## Mean nearest-neighbour distance and net spin moment per atom of single layers

I calculated the mean nearest-neighbour distance and net spin moment per atom of 9 single layers with r2SCAN+D3(BJ), using VASP, and collect the results in the table below.

| crystal | mean nearest-neighbour distance (Å) | net moment per atom (μB) |
|---|---|---|
| VF4 | 1.813 | 0.200 |
| CoO2 | 1.857 | 0.333 |
| Ga2NiS4 | 2.259 | 0.286 |
| CuCl2 | 2.278 | 0.333 |
| VAgP2Se6 | 2.296 | 0.200 |
| TiCl3 | 2.419 | 0.250 |
| CrSiTe3 | 2.521 | 0.600 |
| CrGeTe3 | 2.584 | 0.600 |
| MnBi2Te4 | 2.985 | 0.714 |

Of the crystals in the table, 3 contain tellurium. Their net spin moment per atom averages 0.638 μB, against 0.267 μB for all others. On the whole, the mean nearest-neighbour distance rises with the net spin moment per atom: where the net spin moment per atom is larger, the mean nearest-neighbour distance is mostly larger too. The trend breaks down for CoO2 relative to VAgP2Se6. Its net spin moment per atom is larger, at 0.333 μB against 0.200 μB, but its mean nearest-neighbour distance is smaller, at 1.857 Å against 2.296 Å.